# Minimum direct gaps of crystals that contain beryllium

Calculations with PBE, run in GPAW 26.7.0, gave the minimum direct gaps of 13 crystals that contain beryllium, which are listed in the table. Before these calculations, the structures were relaxed with r2SCAN. The mean atomic mass in the table was not a result of the calculations but followed from the formula of each crystal.

```
crystal	structure	mean atomic mass (u)	minimum direct gap (eV)
Be4Se3S5	P1	36.1	0.86
Zn3Be2HgS6	P3m1	50.6	0.97
Sc2BeP2S	P-6m2	32.2	1.14
Be3CdTe2S2	Cmm2	57.3	1.28
CaBe2As2	P-3m1	41.6	1.34
Zn2BeSeS2	Imm2	47.1	2.59
Be4Se3S	P-43m	38.1	2.59
BeSe	P4_2/mnm	44.0	4.19
BeS	P4_2/mnm	20.5	4.90
BeO	P4_2/mnm	12.5	7.29
BeF2	fluorite	15.7	7.42
BeF2	P6_222	15.7	8.01
BeF2	P3_121	15.7	8.63
```

The mean atomic mass and the minimum direct gap mostly ran in opposite directions: crystals with a higher mean atomic mass generally showed a smaller minimum direct gap. The tendency did not hold for Zn2BeSeS2 and Be4Se3S5. Although the mean atomic mass of Zn2BeSeS2 was higher (47.1 u, compared with 36.1 u), its minimum direct gap came out larger (2.59 eV, compared with 0.86 eV). In this set, the minimum direct gap was largest for BeF2 (P3_121), with 8.63 eV, and smallest for Be4Se3S5, with 0.86 eV.